Calculations with PBEsol in GPAW gave the volume per atom and density of the 17 crystals of space group Pmc2_1 in this table. The formula alone fixes the mean atomic mass, so it is not a result of the calculations.

| crystal | volume per atom (Å³) | mean atomic mass (u) | density (g/cm³) |
|---|---|---|---|
| ZnGeN2 | 11.35 | 41.5 | 6.071 |
| ZnSnN2 | 13.31 | 53.0 | 6.615 |
| Ni2SiGe | 12.50 | 54.5 | 7.245 |
| NiPdSi2 | 13.23 | 55.3 | 6.944 |
| ZrRuSi2 | 15.56 | 62.1 | 6.627 |
| TiRu2MoSi2 | 13.98 | 67.0 | 7.961 |
| VIrSi2 | 13.30 | 74.8 | 9.341 |
| NiPtSi2 | 13.39 | 77.5 | 9.612 |
| NiPdGe2 | 14.47 | 77.6 | 8.902 |
| Pd2SiGe | 15.22 | 78.4 | 8.553 |
| Sn2SeS | 24.52 | 87.1 | 5.899 |
| NiIrSiGe | 13.71 | 87.9 | 10.648 |
| NiPtSiGe | 14.05 | 88.6 | 10.471 |
| Cs2Sn2Br5Cl | 35.07 | 93.8 | 4.442 |
| NiPdPtSi | 13.54 | 97.1 | 11.907 |
| Pt2SiGe | 15.59 | 122.7 | 13.075 |
| ScTaGa2Pt2 | 16.20 | 125.9 | 12.906 |

As a tendency, the volume per atom is larger where the mean atomic mass is higher. Compare NiPdPtSi and ZrRuSi2: NiPdPtSi has the higher mean atomic mass (97.1 u, 62.1 u), but the smaller volume per atom (13.54 Å³, 15.56 Å³).